The maximum atomic spin moment and mean nearest-neighbour distance of some crystals of three elements

The table gives calculated values for 10 crystals of three elements. It shows the maximum atomic spin moment and mean nearest-neighbour distance. We used PBEsol in VASP 6.6.1 for all of them.

<table>
<tr><th>crystal</th><th>structure</th><th>max. spin moment of an atom (μB)</th><th>mean nearest-neighbour distance (Å)</th></tr>
<tr><td>MnCuB8</td><td>C2/m</td><td>0.53</td><td>1.7678</td></tr>
<tr><td>Li2MnF4</td><td>Cmmm</td><td>4.55</td><td>1.8923</td></tr>
<tr><td>Li8CrO6</td><td>R-3</td><td>1.95</td><td>1.9034</td></tr>
<tr><td>CrFeO3</td><td>R32</td><td>3.50</td><td>1.9231</td></tr>
<tr><td>VCrO3</td><td>R3c</td><td>2.93</td><td>1.9556</td></tr>
<tr><td>Sr3Fe2O5</td><td>Immm</td><td>2.32</td><td>2.0947</td></tr>
<tr><td>GaFeCo2</td><td>Cmmm</td><td>2.74</td><td>2.4234</td></tr>
<tr><td>Fe3Co4Ni5</td><td>P2/m</td><td>2.65</td><td>2.4461</td></tr>
<tr><td>Mg3Co8Pd</td><td>P-4m2</td><td>1.54</td><td>2.4906</td></tr>
<tr><td>CoNiPd2</td><td>P-6m2</td><td>1.94</td><td>2.5834</td></tr>
</table>

We see no clear link between the maximum atomic spin moment and the mean nearest-neighbour distance here. The maximum atomic spin moment is largest for Li2MnF4, at 4.55 μB. It is smallest for MnCuB8, at 0.53 μB.